Here are 8 crystals of space group F-43m that contain oxygen together with their longitudinal speed of sound, mean nearest-neighbour distance and density. These values are calculated, not measured: the method is AM05, and the program is SIESTA. Unlike the other columns, the mean atomic mass was not calculated with the method above but worked out from the formula.

| crystal | longitudinal speed of sound (km/s) | mean nearest-neighbour distance (Å) | density (g/cm³) | mean atomic mass (u) |
|---|---|---|---|---|
| MgZnIn4O8 | 5.887 | 2.0870 | 6.14 | 48.35 |
| CsLiWO4 | 3.414 | 2.0415 | 4.28 | 55.38 |
| CsLiMoO4 | 3.796 | 2.0348 | 3.32 | 42.83 |
| CsLiCrO4 | 3.775 | 1.9268 | 3.16 | 36.55 |
| SnSiO4 | 7.014 | 1.6772 | 2.53 | 35.13 |
| TiSiO4 | 8.921 | 1.6621 | 1.87 | 23.32 |
| SiGeO4 | 8.540 | 1.6405 | 2.35 | 27.45 |
| SiCO4 | 10.913 | 1.4118 | 2.12 | 17.35 |

If we sort by longitudinal speed of sound, SiCO4 comes out on top with 10.913 km/s and CsLiWO4 ends up last with 3.414 km/s. Now compare longitudinal speed of sound with mean atomic mass. On the whole, the crystals with a higher longitudinal speed of sound are the ones whose mean atomic mass is lower. An exception appears with MgZnIn4O8 and CsLiCrO4. Although MgZnIn4O8 has the higher longitudinal speed of sound (5.887 km/s against 3.775 km/s), its mean atomic mass of 48.35 u is higher than the 36.55 u of CsLiCrO4.